### Table of band gaps for crystals that contain sulfur

For 7 crystals that contain sulfur, band gaps were computed at the MS1 level with VASP, as listed below. Geometry relaxation was done separately, with r2SCAN. The mean atomic mass is not a calculated result. It follows from the formula.

| crystal | band gap (eV) | mean atomic mass (u) |
|---|---|---|
| ZnS (R3m) | 2.77 | 48.7 |
| ZnS (P6_3mc) | 2.73 | 48.7 |
| LaLu2ScS6 (Pmn2_1) | 2.42 | 72.6 |
| Sn3Se2S (C2/m) | 0.00 | 91.0 |
| LaLuS3 (Pnma) | 2.72 | 82.0 |
| HgGeS (P3m1) | 1.18 | 101.8 |
| Pb3Se2S (C2/m) | 0.57 | 135.3 |

A higher mean atomic mass tends to go with a smaller band gap in this set. LaLuS3 and LaLu2ScS6 go against this: LaLuS3 has the higher mean atomic mass (82.0 u against 72.6 u), yet its band gap is larger, 2.72 eV against 2.42 eV. Of all entries, ZnS (R3m) reaches the largest band gap (2.77 eV), while Sn3Se2S has the smallest (0.00 eV).